Crystals that contain barium compared by net spin moment per atom, degree of spin polarisation near the Fermi level and density of states near the Fermi level

Values of net spin moment per atom, degree of spin polarisation near the Fermi level and density of states near the Fermi level were computed with PW91 in SIESTA 5.4.2 for 9 crystals that contain barium. They are listed below. Before the calculations, the structures were relaxed using PBEsol. The mean atomic mass depends only on the formula and is therefore not a calculated result.

```
crystal    structure  mean atomic mass (u)  net moment per atom (μB)  degree of spin polarisation (%)  DOS within 0.2 eV of the Fermi level (states/eV per atom)
BaTiFe2O6     P4/mmm                 39.29                     0.641                            16.30                                                       0.69
BaZrFe2O6     P4/mmm                 43.62                     0.515                            61.06                                                       0.51
BaHfFe2O6     P4/mmm                 52.35                     0.505                            57.50                                                       0.47
BaSrRu2O6       Imm2                 52.31                     0.364                            25.71                                                       0.41
BaMoS3      P6_3/mmc                 65.89                     0.257                            67.53                                                       0.40
BaTi3O6       P4/mmm                 37.69                     0.171                            56.27                                                       0.34
Ba2TaRuO6     P4/mmm                 65.27                     0.102                            34.94                                                       0.28
Ba2MnMoO6     P4/mmm                 52.15                     0.310                            15.32                                                       0.26
Ba2NbFeO6     P4/mmm                 51.94                     0.418                            44.21                                                       0.24
```

Crystals with a higher density of states near the Fermi level mostly also have a larger net spin moment per atom. The trend is broken by BaMoS3 and Ba2NbFeO6. With 0.40 states/eV per atom, BaMoS3 has a higher density of states near the Fermi level than Ba2NbFeO6 with 0.24 states/eV per atom, but the net spin moment per atom of BaMoS3 (0.257 μB) is smaller than that of Ba2NbFeO6 (0.418 μB).

Of all crystals in the table, BaTiFe2O6 has the largest net spin moment per atom, at 0.641 μB. Ba2TaRuO6 has the smallest, at 0.102 μB. The net spin moment per atom decreases steadily along BaTiFe2O6 0.641 μB, BaZrFe2O6 0.515 μB, BaHfFe2O6 0.505 μB, in which a single element is replaced by the heavier members of its group. Of the crystals in the table, 4 contain iron. Their mean net spin moment per atom is 0.520 μB, while that of the others is 0.241 μB.